Results for crystals that contain titanium (bulk modulus, shear modulus, band gap and minimum optical phonon frequency)

Here are 13 crystals that contain titanium. For each I give the bulk modulus, shear modulus, band gap and minimum optical phonon frequency as I calculated them at the GFN1-xTB level with tblite 0.8.0.

```
crystal    structure  bulk modulus (GPa)  shear modulus (GPa)  band gap (eV)  min. optical phonon at Γ (cm⁻¹)
TiSi4GeN8      F-43m              197.97               131.48          1.559                            201.3
TiSi4GeN8        I-4              182.21                76.80          1.364                            165.3
TiSi3C4         Amm2              183.03                95.91          0.965                            161.8
TiSi3C4          R3m              190.64                92.59          0.678                            112.4
TiSi4C5         P3m1              192.25                98.18          0.563                             99.7
Ti3SeS2        P-6m2               82.48                39.41          0.000                             90.4
TiGe3C4         P3m1              157.69                77.99          0.953                             86.0
LiTi2Se4      spinel               51.11                23.42          0.000                             80.9
TiW2MoS8        Pmm2               55.54                26.17          0.000                             21.0
ZrTi2MoS8       C2/m               26.84                14.50          0.000                            -79.6
Ti2MoSnS8       C2/m               32.45                22.22          0.000                            -81.0
TiSi5N8         R-3m              238.44               161.70          0.330                            -85.4
Ti2NbMoS8       C2/m               27.57                17.40          0.000                            -85.8
```

The 3 crystals that contain germanium have a mean band gap of 1.292 eV. For the others it is 0.254 eV. Where the minimum optical phonon frequency is higher, the band gap is mostly larger as well. I'd point out Ti3SeS2 and TiSi5N8 as a counterexample. Ti3SeS2 has a minimum optical phonon frequency of 90.4 cm⁻¹ and TiSi5N8 one of -85.4 cm⁻¹, while their band gaps are 0.000 eV and 0.330 eV, so the band gap of Ti3SeS2 is smaller. The negative numbers among the phonon frequencies are imaginary frequencies, following the usual convention. Where they appear, the structure isn't stable in this form.